Band gaps of crystals of space group P2_1/c

We look at the band gaps of 11 crystals of space group P2_1/c. The numbers are calculated, not measured. The method is PBE+D3(BJ), and the program is VASP. Structure relaxation was done separately, with PBE. The mean atomic mass follows from the formula, not from the calculations.

```
crystal,mean atomic mass (u),band gap (eV)
BaGa2As2,85,1.1
RbPH2O4,23,5.2
CuAgS2,59,0.0
ZnSiN2,30,3.0
K3GaSe3,61,2.1
K3GaTe3,81,1.7
GeSnO4,43,0.8
K3GaS3,40,2.7
ZnGeN2,42,1.5
SiGeO4,27,2.7
CsBi,171,0.3
```

Crystals with a higher mean atomic mass mostly have a smaller band gap. This is a tendency, not a strict rule. One exception is BaGa2As2 against CuAgS2. BaGa2As2 has the higher mean atomic mass (85 u against 59 u). Yet its band gap is larger: 1.1 eV against 0.0 eV.

In K3GaS3 2.7 eV, K3GaSe3 2.1 eV, K3GaTe3 1.7 eV, one element moves down its group. At each step the band gap decreases. Of all crystals in the table, RbPH2O4 has the largest band gap, at 5.2 eV. The smallest band gap belongs to CuAgS2, at 0.0 eV. The mean band gap is 2.9 eV for the 3 crystals that contain oxygen. It is 1.6 eV for the others.